Point defects in crystals that contain sulfur: change in volume per atom, distance to the site's neighbours and maximum atomic spin moment

SIESTA 5.4.2 was used with LDA to calculate the change in volume per atom, distance to the site's neighbours and maximum atomic spin moment of the 6 point defects in crystals that contain sulfur tabulated below.

\begin{tabular}{lrrrrr}
\hline
crystal & crystal structure & defect & change in volume (\%) & mean distance to neighbours (Å) & max. spin moment of an atom (μB) \\
\hline
LiHS & Pmc2\_1 & 25\% Mn & -7.51 & 2.3346 & 3.59 \\
VW2MoS8 & Pmm2 & Fe-doped, cell of 24 atoms & -1.77 & 2.2995 & 1.12 \\
ZrMoS4 & P-6m2 & V-doped, cell of 24 atoms & -3.25 & 2.3572 & 0.76 \\
Mg3SeS2 & P3m1 & As-doped, cell of 24 atoms & 1.70 & 2.5873 & 0.59 \\
ZnS & P6\_3mc & 6.25\% Sb & 3.00 & 2.6838 & 0.49 \\
MgZn2CdS4 & Amm2 & Bi-doped, cell of 32 atoms & 2.66 & 2.7743 & 0.45 \\
\hline
\end{tabular}

Of the crystals listed, Bi-doped MgZn2CdS4 has the smallest maximum atomic spin moment (0.45 μB) and LiHS with 25% Mn the largest (3.59 μB). In most cases, the entries with a larger maximum atomic spin moment are those with a smaller distance to the site's neighbours. The trend does not hold for LiHS with 25% Mn and Fe-doped VW2MoS8. Although LiHS with 25% Mn has the larger maximum atomic spin moment of the two (3.59 μB versus 1.12 μB), its distance to the site's neighbours of 2.3346 Å is larger than that of Fe-doped VW2MoS8 (2.2995 Å).